The table below lists the formation energy and mean nearest-neighbour distance of 10 crystals of space group Fd-3m that contain carbon, calculated with PBEsol in VASP. The column for mean atomic mass requires no calculation of the kind described above. It is determined by the formula.

| crystal | mean atomic mass (u) | formation energy (eV/atom) | mean nearest-neighbour distance (Å) |
|---|---|---|---|
| ZrTaC2 | 74.05 | -0.85 | 2.2543 |
| ZrHfC2 | 73.43 | -0.98 | 2.3135 |
| Mo2C | 67.97 | -0.14 | 2.1076 |
| Nb2C | 65.94 | -0.47 | 2.1676 |
| RbOs2C6 | 59.78 | 1.81 | 2.1967 |
| Nb2CN | 52.96 | -0.96 | 2.1903 |
| NbVC2 | 41.97 | -0.54 | 2.1251 |
| V2C | 37.96 | -0.43 | 1.9965 |
| Ti2C | 35.91 | -0.72 | 2.0887 |
| Fe3C4 | 30.80 | 1.12 | 1.8339 |

Of the crystals in the table, ZrHfC2 has the largest mean nearest-neighbour distance (2.3135 Å) and Fe3C4 the smallest (1.8339 Å). On the whole, the mean atomic mass is higher where the mean nearest-neighbour distance is larger, though the tendency is not strict. Nb2CN and Mo2C run against this tendency. Nb2CN has the larger mean nearest-neighbour distance of the two (2.1903 Å against 2.1076 Å), yet its mean atomic mass is lower (52.96 u against 67.97 u). Although the mean nearest-neighbour distance is almost identical for Mo2C and Ti2C, at 2.1076 Å and 2.0887 Å, their mean atomic mass differs markedly: 67.97 u against 35.91 u.